The values in the table were obtained from LDA calculations in CP2K and cover the maximum atomic spin moment and maximum gap near the Fermi level of 13 point defects in crystals that contain nitrogen. Before these calculations, the structures were relaxed with PBEsol.

```
crystal   crystal structure                                                                                 defect  max. spin moment of an atom (μB)  max. gap near the Fermi level (eV)
AlN               rock salt                                                             Sn-doped, cell of 54 atoms                              0.53                               3.282
Si5GeN8                  Pm                                                              C-doped, cell of 28 atoms                              0.70                               2.973
Si3N4                P6_3/m                                                                                12.5% C                              0.70                               2.812
YScGa4N6                 Cm                                                                                 25% Zn                              0.30                               2.304
Si3Ge3N8                 C2                                             Ge vacancy (site 2 of 2), cell of 27 atoms                              0.71                               2.257
AlB3N4                 Amm2                                              N vacancy (next to 4 B), cell of 47 atoms                              0.43                               2.014
Ge3N4                 I-43d                                                             Ga-doped, cell of 28 atoms                              0.10                               1.843
Si2GeN4                  Pm                                                                               12.5% Bi                              0.24                               1.818
AlBN2                  C222                       C-doped, +3% biaxial strain in the (110) plane, cell of 32 atoms                              0.35                               1.792
BN                        –                                                      Si-doped, sheet, cell of 32 atoms                              0.76                               1.737
ScInN2                 P3m1                     Cd-doped, −1% biaxial strain in the (0001) plane, cell of 36 atoms                              0.34                               1.257
ZnSiN2                 P3m1  N vacancy (next to 1 Si), −0.75% biaxial strain in the (0001) plane, cell of 35 atoms                              0.27                               0.577
Ga2InN3               I-4m2                    Ga vacancy, +2% biaxial strain in the (001) plane, cell of 29 atoms                              0.70                               0.365
```

The values did not reveal any clear link between the maximum atomic spin moment and the maximum gap near the Fermi level. Of the crystals in the table, Sn-doped AlN had the largest maximum gap near the Fermi level, at 3.282 eV, and the Ga vacancy in Ga2InN3 the smallest maximum gap near the Fermi level, at 0.365 eV.